Table of mean nearest-neighbour distance and band gap for single layers that contain selenium

Each row gives mean nearest-neighbour distance and band gap for one of 10 single layers that contain selenium. The numbers were calculated with rev-vdW-DF2, using CP2K.

| crystal | mean nearest-neighbour distance (Å) | band gap (eV) |
|---|---|---|
| TiSnSe2S2 | 2.5439 | 0.00 |
| TiSn2Se3S3 | 2.5547 | 0.00 |
| NbSe2 | 2.6256 | 0.00 |
| Ta2BiSbSe8 | 2.6469 | 0.00 |
| WMoTe3Se | 2.6527 | 1.15 |
| TaMoTe3Se | 2.6814 | 0.00 |
| ZrSn2Se5S | 2.6980 | 0.17 |
| In2TeSe | 2.7804 | 1.04 |
| In2BiSbTe3Se3 | 2.8102 | 0.69 |
| PbSe | 2.8325 | 1.35 |

Averaged over the 3 crystals that contain sulfur, the band gap is 0.06 eV. For the rest it is 0.60 eV. Crystals with a larger band gap mostly have a larger mean nearest-neighbour distance as well. WMoTe3Se breaks the pattern when set beside ZrSn2Se5S. Its band gap is larger (1.15 eV against 0.17 eV). Its mean nearest-neighbour distance, however, is smaller (2.6527 Å against 2.6980 Å).